### Calculated density of states near the Fermi level and work function of films with (001) faces

The table lists the density of states near the Fermi level and work function of 6 films with (001) faces, calculated with vdW-DF in SIESTA. Before these calculations, the structures were relaxed with PBEsol.

| crystal | crystal structure | film | DOS within 0.2 eV of the Fermi level (states/eV per atom) | work function (eV) |
|---|---|---|---|---|
| Ir(001) | – | 10 Å, Ir at the surface | 1.031 | 5.123 |
| Ni2Pd(001) | C2/c | 10.5 Å | 1.635 | 4.975 |
| CoCuTe4(001) | P2_1/c | 6.3 Å | 0.620 | 4.665 |
| PdSi(001) | Pmmn | 5.0 Å | 0.408 | 4.336 |
| AlMoB(001) | Cmcm | 6.2 Å | 0.702 | 4.196 |
| TiN(001) | rock salt | 12.6 Å | 0.358 | 2.797 |

The values of density of states near the Fermi level span from 1.635 states/eV per atom for Ni2Pd(001) down to 0.358 states/eV per atom for TiN(001). In general, the work function is larger where the density of states near the Fermi level is higher. Compared with Ir(001), Ni2Pd(001) goes against the tendency. Its density of states near the Fermi level is higher (1.635 states/eV per atom against 1.031 states/eV per atom), but its work function is smaller (4.975 eV against 5.123 eV).